Calculations with PBE, performed in VASP, yield the density and volume per atom of the 11 crystals of space group R-3m that contain osmium listed below. The column of mean atomic masses does not derive from the calculations. It follows from the composition given by the formula.

| crystal | density (g/cm³) | volume per atom (Å³) | mean atomic mass (u) |
|---|---|---|---|
| BaAl2Os | 6.39 | 24.8 | 95.38 |
| Al2OsN3 | 7.00 | 11.3 | 47.70 |
| CaOs | 10.17 | 18.8 | 115.15 |
| NaOs | 10.77 | 16.4 | 106.61 |
| LiOs | 11.88 | 13.8 | 98.58 |
| Os2F | 12.50 | 17.7 | 133.15 |
| OsI | 13.29 | 19.8 | 158.56 |
| Tl2Os | 13.79 | 24.0 | 199.66 |
| InOs | 14.56 | 17.4 | 152.52 |
| RhOs | 17.22 | 14.1 | 146.57 |
| Os2H | 20.42 | 10.3 | 127.16 |

Crystals with a higher mean atomic mass tend to have a higher density as well. A counterexample is provided by OsI and Os2H. The mean atomic mass is 158.56 u for OsI and 127.16 u for Os2H, so that of OsI is higher. The density is 13.29 g/cm³ for OsI and 20.42 g/cm³ for Os2H, so that of OsI is lower. That OsI is less dense than Os2H, even with heavier atoms, is explained by the volumes per atom: 19.8 Å³ for OsI and 10.3 Å³ for Os2H.